Worked example: work function, mean nearest-neighbour distance and surface energy of films with (100) faces

The table below lists the work function, mean nearest-neighbour distance and surface energy of 6 films with (100) faces, all calculated with r2SCAN in VASP.

| crystal | crystal structure | film | work function (eV) | mean nearest-neighbour distance (Å) | surface energy (J/m²) |
|---|---|---|---|---|---|
| NaGa4(100) | I4/mmm | 4.2 Å | 3.671 | 2.64 | 0.652 |
| GaAu(100) | Pnma | 12.1 Å | 4.584 | 2.60 | 0.929 |
| Al3Cu3Ru4(100) | C2/m | 21.8 Å | 4.026 | 2.51 | 1.468 |
| AlCu3(100) | Pmmn | 6.3 Å | 4.830 | 2.55 | 1.495 |
| TiNbSi2Ge2(100) | C2 | 8.5 Å | 4.274 | 2.53 | 1.729 |
| NiIrSi2(100) | Pmn2_1 | 6.9 Å | 4.951 | 2.29 | 2.178 |

The work function is largest for NiIrSi2(100), at 4.951 eV, and smallest for NaGa4(100), at 3.671 eV. There is a general tendency for the surface energy to be higher in crystals whose work function is larger, even if not every pair follows it. A case that runs against it is GaAu(100), whose work function of 4.584 eV exceeds the 4.026 eV of Al3Cu3Ru4(100), while its surface energy of 0.929 J/m² is lower than the value for Al3Cu3Ru4(100), 1.468 J/m².